# Calculated densities of states near the Fermi level of crystals that contain silicon

The table below lists the densities of states near the Fermi level of 8 crystals that contain silicon, calculated with PBE in Quantum ESPRESSO. Before these calculations, all structures had been relaxed with rev-vdW-DF2. The mean atomic mass is not a result of the calculations but follows directly from the formula.

```
crystal          DOS within 0.2 eV of the Fermi level (states/eV per atom)  mean atomic mass (u)
BeSiP2 (P-6m2)                                                       0.460                  24.8
SiSnPbC (Pmm2)                                                       0.266                  91.5
SiC (WC type)                                                        0.293                  20.0
CdSiO2 (P-6m2)                                                       0.055                  43.1
BeSiAs2 (P-6m2)                                                      0.496                  46.7
Si3SnPbC3 (R3m)                                                      0.216                  55.8
Si3GeSnC3 (R3m)                                                      0.239                  39.0
NbSiSnC (Pmm2)                                                       0.626                  62.9
```

Sorting the entries by density of states near the Fermi level gives no recognizable pattern in the mean atomic mass. Among these crystals, the highest density of states near the Fermi level belongs to NbSiSnC, at 0.626 states/eV per atom, and the lowest to CdSiO2, at 0.055 states/eV per atom.